Below are the band gap, volume per atom and maximum atomic spin moment of 6 crystals that contain oxygen. They were calculated with CP2K, using PBE. The mean atomic mass required no calculation. It was determined from the formula of each crystal.

| crystal | band gap (eV) | mean atomic mass (u) | volume per atom (Å³) | max. spin moment of an atom (μB) |
|---|---|---|---|---|
| Sc2AlRuO6 (R3) | 0.00 | 31.4 | 10.74 | 0.821 |
| NaVO2 (C2/m) | 0.00 | 26.5 | 10.73 | 2.139 |
| Ti3VO8 (Cm) | 0.43 | 26.9 | 12.13 | 1.023 |
| BaSrRuPbO6 (I-4) | 0.00 | 62.9 | 15.41 | 1.718 |
| NaMnO2 (C2/m) | 1.14 | 27.5 | 11.43 | 3.915 |
| Sr2CrAuO4 (P4/mmm) | 0.00 | 61.0 | 15.10 | 3.850 |

Of all entries, the volume per atom of BaSrRuPbO6 was largest (15.41 Å³), and that of NaVO2 was smallest (10.73 Å³). A larger volume per atom generally went together with a higher mean atomic mass. Against this tendency, the mean atomic mass of Ti3VO8 (26.9 u) was lower than that of Sc2AlRuO6 (31.4 u), even though its volume per atom was larger (12.13 Å³ against 10.74 Å³). PBE usually underestimates band gaps compared with measured ones. The calculations used PBE, which usually gives slightly larger volumes than measured and hence slightly lower densities. The calculations did not settle whether every crystal listed can be made. Some are known only on paper.